### Computed formation energy and net spin moment per atom for crystals of space group Pbam

For 8 crystals of space group Pbam, the table gives the formation energy and net spin moment per atom, all calculated in VASP at the PBE+U level.

```
crystal      formation energy (eV/atom)  net moment per atom (μB)
Na2NiF4                           -2.73                      0.29
V2Al2Bi2O9                        -2.55                      0.00
V2Ga2Bi2O9                        -2.16                      0.00
V2In2Bi2O9                        -2.00                      0.00
Cr4In2O9                          -1.96                      0.67
Ca4GdGa2As6                       -0.97                      0.54
Eu4BC4                             0.18                      3.30
GdWC4                              0.39                      1.22
```

- In most cases, the crystals with a larger net spin moment per atom also show a higher formation energy.
- Compare Na2NiF4 with V2Ga2Bi2O9. Although the net spin moment per atom of Na2NiF4 is larger (0.29 μB against 0.00 μB), its formation energy is lower, at -2.73 eV/atom against -2.16 eV/atom.
- Here the formation energy rises steadily as one element moves down its group: V2Al2Bi2O9 -2.55 eV/atom, V2Ga2Bi2O9 -2.16 eV/atom, V2In2Bi2O9 -2.00 eV/atom.